Calculations with PBEsol in VASP provided the surface energy, ionisation energy, band gap and mean nearest-neighbour distance of 10 films that contain cadmium, which are presented in the following table.

```
crystal          crystal structure    film  surface energy (J/m²)  ionisation energy (eV)  band gap (eV)  mean nearest-neighbour distance (Å)
MgZnCdO3(100)                 Imm2   6.7 Å                   1.07                     5.6            1.1                               1.9562
MgCdS2(11-20)                 P3m1   6.1 Å                   0.52                     6.2            2.6                               2.4182
Al2CdSnSb4(010)                 Cm   4.5 Å                   0.44                     5.0            0.9                               2.6683
CdS(11-20)                wurtzite  12.4 Å                   0.39                     6.1            1.6                               2.4849
CdSeO4(100)                 Pmn2_1  13.1 Å                   0.36                     7.9            2.0                               1.7592
MgCd2Se3(100)                I-4m2   4.3 Å                   0.34                     5.9            2.2                               2.5383
CdSe(10-10)               wurtzite   3.7 Å                   0.27                     5.6            1.7                               2.5683
Cd4TeSeS2(010)                  Cm   4.3 Å                   0.26                     5.9            2.3                               2.5041
MgCdHgTe3(010)                Imm2   4.6 Å                   0.23                     5.4            1.6                               2.7401
HgCdTe2(11-20)                P3m1   9.2 Å                   0.19                     5.2            1.2                               2.7652
```

- The band gap ranges from 0.9 eV for Al2CdSnSb4(010) to 2.6 eV for MgCdS2(11-20).
- For most pairs of crystals in the table, the one with the larger band gap also has the higher ionisation energy.
- Cd4TeSeS2(010) and CdSeO4(100) go against this tendency. Cd4TeSeS2(010) has the larger band gap of the two (2.3 eV against 2.0 eV). Yet its ionisation energy is lower: 5.9 eV against 7.9 eV.
- The mean band gap is 2.2 eV for the 3 entries that contain sulfur and 1.5 eV for all other entries.